Listed below are the outward shift of the neighbours and maximum shift of a host atom of 10 cadmium vacancies, as calculated with PBEsol in Quantum ESPRESSO.

\begin{tabular}{lrrrr}
\hline
crystal & crystal structure & defect & mean outward shift of neighbours (Å) & max. shift of a host atom (Å) \\
\hline
MgZnCd3Te5 & Cm & Cd vacancy (site 2 of 3), cell of 29 atoms & -0.312 & 0.34 \\
Mg2CdO3 & I4/mmm & Cd vacancy, cell of 29 atoms & 0.073 & 0.09 \\
ZnCdSe2 & R3m & Cd vacancy, cell of 27 atoms & -0.292 & 0.36 \\
Cd3Se2S & Cm & Cd vacancy (site 5 of 6), cell of 23 atoms & -0.221 & 0.26 \\
ZrCdN2 & R-3m & Cd vacancy, cell of 27 atoms & 0.068 & 0.09 \\
CdHg3Te4 & P-43m & Cd vacancy, cell of 31 atoms & -0.323 & 0.32 \\
ScAlCdO4 & R3m & Cd vacancy, cell of 27 atoms & 0.049 & 0.18 \\
Cd2TeSe & R3m & Cd vacancy (next to 1 Se and 3 Te), cell of 27 atoms & -0.367 & 0.42 \\
Ga2CdO4 & spinel & Cd vacancy, cell of 27 atoms & 0.038 & 0.06 \\
CdCl2 & – & Cd vacancy, sheet, cell of 35 atoms & 0.142 & 0.15 \\
\hline
\end{tabular}

Across the table, a larger outward shift of the neighbours mostly coincides with a smaller maximum shift of a host atom. An exception to this tendency is provided by the Cd vacancy in CdCl2 and the Cd vacancy in Ga2CdO4: the Cd vacancy in CdCl2 has the larger outward shift of the neighbours of the two (0.142 Å against 0.038 Å), yet its maximum shift of a host atom (0.15 Å) is larger than that of the Cd vacancy in Ga2CdO4 (0.06 Å). The largest maximum shift of a host atom in the table is found for the Cd vacancy in Cd2TeSe (0.42 Å), and the smallest maximum shift of a host atom for the Cd vacancy in Ga2CdO4 (0.06 Å).